### Calculated values of electron affinity and minimum direct gap for a set of films that contain lithium

For this table we calculated the electron affinity and minimum direct gap of 9 films that contain lithium, using SCAN as implemented in VASP 6.6.1. The structures used here were relaxed beforehand with PBE.

| crystal | crystal structure | film | electron affinity (eV) | minimum direct gap (eV) |
|---|---|---|---|---|
| LiBiI4(110) | Imma | 12.5 Å | 4.4 | 2.1 |
| Li2ScBiS4(010) | C2/m | 5.7 Å | 4.4 | 0.9 |
| Li4Cu2Te3(111) | – | 11 Å, Cu at the surface | 4.0 | 1.1 |
| LiZnSb(10-10) | P6_3mc | 11.6 Å | 4.0 | 0.7 |
| Li2PdH4(101) | I4/mmm | 11.0 Å | 3.6 | 2.2 |
| LiBeAs(100) | P4/nmm | 9.4 Å | 3.0 | 1.7 |
| Li4In2Te3(111) | – | 11 Å, In at the surface | 2.8 | 2.3 |
| Li2AgSb(100) | Cmcm | 4.0 Å | 2.7 | 0.4 |
| Na2Li4Te3(111) | – | 11 Å, Na at the surface | 0.8 | 2.1 |

In this table, minimum direct gap and electron affinity do not appear to be related in any clear way. The mean electron affinity is 2.5 eV for the 3 crystals that contain tellurium and 3.7 eV for all the others.